Density and volume per atom across crystals that contain cerium

Using MACE with MACE-MPA-0, we obtained the density and volume per atom of 7 crystals that contain cerium, listed in the table below. The mean atomic mass listed here is derived from the formula rather than calculated.

```
crystal     structure  mean atomic mass (u)  density (g/cm³)  volume per atom (Å³)
Li8CeO6           R-3                 19.44             3.24                 9.966
CeH3C3O6          R3m                 21.17             3.31                10.606
BaNaCeSbO6      F-43m                 51.82             5.65                15.235
Ce2Zn17          R-3m                 73.25             7.41                16.408
LaCeRu4         F-43m                113.88            10.26                18.428
Ce2CdPt2Pb         Cm                165.00            11.08                24.738
LaCeMg2       Heusler                 81.91             4.57                29.785
```

Crystals with a higher mean atomic mass mostly have a larger volume per atom as well. An exception appears between LaCeRu4 (mean atomic mass 113.88 u, volume per atom 18.428 Å³) and LaCeMg2 (mean atomic mass 81.91 u, volume per atom 29.785 Å³). The mean atomic mass is higher for LaCeRu4, but its volume per atom is smaller. No crystal in the table exceeds the volume per atom of LaCeMg2, and none falls below that of Li8CeO6. The mean volume per atom is 11.936 Å³ for the 3 crystals that contain oxygen and 22.340 Å³ for the remaining ones.